We calculated the mean nearest-neighbour distance and surface energy of 13 films with (11-20) faces with vdW-DF-cx, using SIESTA, and collected the results in this table.

```json
[
  {"crystal": "InCuO2(11-20)", "crystal structure": "R3m", "film": "3.5 Å", "mean nearest-neighbour distance (Å)": 1.965, "surface energy (J/m²)": 0.91},
  {"crystal": "Li(11-20)", "crystal structure": "R-3m", "film": "6.1 Å", "mean nearest-neighbour distance (Å)": 3.007, "surface energy (J/m²)": 0.60},
  {"crystal": "KCaCO3F(11-20)", "crystal structure": "P-6m2", "film": "7.7 Å", "mean nearest-neighbour distance (Å)": 1.783, "surface energy (J/m²)": 0.65},
  {"crystal": "CuAg(11-20)", "crystal structure": "R-3m", "film": "6.9 Å", "mean nearest-neighbour distance (Å)": 2.599, "surface energy (J/m²)": 1.58},
  {"crystal": "LiAgCl2(11-20)", "crystal structure": "R3m", "film": "4.0 Å", "mean nearest-neighbour distance (Å)": 2.436, "surface energy (J/m²)": 0.23},
  {"crystal": "GaInTe2(11-20)", "crystal structure": "R-3m", "film": "8.5 Å", "mean nearest-neighbour distance (Å)": 2.840, "surface energy (J/m²)": 0.38},
  {"crystal": "Al2CuAgO4(11-20)", "crystal structure": "P-6m2", "film": "5.8 Å", "mean nearest-neighbour distance (Å)": 1.860, "surface energy (J/m²)": 1.70},
  {"crystal": "LiCrSeS(11-20)", "crystal structure": "R3m", "film": "5.4 Å", "mean nearest-neighbour distance (Å)": 2.409, "surface energy (J/m²)": 1.15},
  {"crystal": "SrCd2SbP(11-20)", "crystal structure": "P3m1", "film": "9.0 Å", "mean nearest-neighbour distance (Å)": 2.774, "surface energy (J/m²)": 0.72},
  {"crystal": "CuIr(11-20)", "crystal structure": "R-3m", "film": "5.3 Å", "mean nearest-neighbour distance (Å)": 2.502, "surface energy (J/m²)": 3.14},
  {"crystal": "InBP2(11-20)", "crystal structure": "R3m", "film": "5.5 Å", "mean nearest-neighbour distance (Å)": 2.101, "surface energy (J/m²)": 0.40},
  {"crystal": "InGaZnO4(11-20)", "crystal structure": "R3m", "film": "8.2 Å", "mean nearest-neighbour distance (Å)": 1.965, "surface energy (J/m²)": 1.35},
  {"crystal": "LiCl(11-20)", "crystal structure": "wurtzite", "film": "9.8 Å", "mean nearest-neighbour distance (Å)": 2.370, "surface energy (J/m²)": 0.36}
]
```

The surface energy ranges from 0.23 J/m² for LiAgCl2(11-20) up to 3.14 J/m² for CuIr(11-20). The surface energy doesn't follow the mean nearest-neighbour distance in any obvious pattern across this table.